I ran r2SCAN calculations in VASP 6.6.1 for 7 crystals of space group C2/c that contain oxygen and collected their maximum atomic spin moments in the table below. The structures were relaxed beforehand with PBE+U, not with the method used here. Mean atomic mass is taken from the formula and is not an output of the runs. Some of these crystals exist only on paper, and calculations of this kind cannot show which of them can be made.

\begin{tabular}{lrr}
\hline
crystal & mean atomic mass (u) & max. spin moment of an atom (μB) \\
\hline
Li2CrO3 & 19.0 & 2.0 \\
Li2MnSi2O6 & 20.1 & 4.5 \\
CaCoSi2O6 & 25.1 & 2.7 \\
V3RuO9 & 30.6 & 0.9 \\
Ti2Fe3NiO8 & 32.1 & 3.6 \\
K2ZnFe2O4 & 35.5 & 3.5 \\
Rb2Fe3O4 & 44.7 & 3.5 \\
\hline
\end{tabular}

Of all entries, Li2MnSi2O6 comes out with the largest maximum atomic spin moment (4.5 μB). The smallest maximum atomic spin moment is that of V3RuO9, at 0.9 μB. Set side by side, the maximum atomic spin moments and mean atomic masses of these crystals show no clear pattern.